Computed minimum direct gaps for selected crystals of two elements

For this exercise, the minimum direct gaps of 8 crystals of two elements were calculated with PBE+D3(BJ), using GPAW 26.7.0, and collected in the table below. Before these calculations, the crystal structures had been relaxed with PBEsol. Only the mean atomic mass was independent of the calculations, being fixed by the formula of each crystal.

| crystal | structure | mean atomic mass (u) | minimum direct gap (eV) |
|---|---|---|---|
| GaAs | zinc blende | 72.32 | 0.5 |
| La2O3 | P-3m1 | 65.16 | 4.0 |
| SbO2 | C2/c | 51.25 | 2.2 |
| SnO2 | P6_222 | 50.24 | 2.1 |
| Ge3N4 | P31c | 39.13 | 2.3 |
| Ga2O3 | C2/m | 37.49 | 2.2 |
| SiO2 | I4_1/amd | 20.03 | 6.6 |
| BeO | wurtzite | 12.51 | 7.6 |

Crystals with a higher mean atomic mass mostly had a smaller minimum direct gap, though the tendency was not strict. This did not hold for La2O3 and Ga2O3. Although the mean atomic mass was higher for La2O3 (65.16 u) than for Ga2O3 (37.49 u), the minimum direct gap of La2O3 (4.0 eV) was larger than that of Ga2O3 (2.2 eV). Of all entries, BeO had the largest minimum direct gap (7.6 eV) and GaAs the smallest minimum direct gap (0.5 eV).